**The density, minimum direct gap, mean nearest-neighbour distance and formation energy of crystals that contain lanthanum from calculation**

Using VASP, I obtained the density, minimum direct gap, mean nearest-neighbour distance and formation energy of 13 crystals that contain lanthanum at the r2SCAN level. These calculated values are listed in the table.

| crystal | density (g/cm³) | minimum direct gap (eV) | mean nearest-neighbour distance (Å) | formation energy (eV/atom) |
|---|---|---|---|---|
| LaCN (C2/m) | 5.3 | 0.81 | 1.752 | -0.699 |
| LaSc2AlN4 (I-4m2) | 5.0 | 0.19 | 2.165 | -1.417 |
| LaAuS2 (Pnnm) | 6.5 | 1.95 | 2.465 | -1.621 |
| LaYCu2Te2O2 (P4mm) | 6.8 | 1.68 | 2.475 | -2.077 |
| CsKLaAgCl6 (F-43m) | 3.2 | 4.04 | 2.939 | -2.105 |
| LaSO (Cmce) | 5.3 | 2.40 | 2.289 | -2.954 |
| La2ScTaO7 (Cmmm) | 6.5 | 3.26 | 2.138 | -3.480 |
| LaScAl2O6 (R32) | 5.4 | 4.24 | 1.962 | -3.550 |
| LaLuAl2O6 (R32) | 7.4 | 5.44 | 1.980 | -3.621 |
| La2ScAlO6 (Fm-3m) | 6.2 | 3.67 | 2.068 | -3.712 |
| LaLuSc2O6 (Pm) | 6.4 | 3.79 | 2.128 | -3.723 |
| LaLu3Y2O9 (Cm) | 7.9 | 4.36 | 2.232 | -3.816 |
| LaLuO3 (Pnma) | 8.2 | 4.73 | 2.243 | -3.836 |

I observe a general tendency for the minimum direct gap to be smaller in crystals whose formation energy is higher, with some exceptions. The trend breaks down for CsKLaAgCl6 relative to La2ScTaO7. Its formation energy is higher, at -2.105 eV/atom against -3.480 eV/atom, but its minimum direct gap is larger, at 4.04 eV against 3.26 eV. The crystals LaYCu2Te2O2 and CsKLaAgCl6 have nearly the same formation energy, -2.077 eV/atom and -2.105 eV/atom, yet their minimum direct gaps differ clearly, 1.68 eV against 4.04 eV.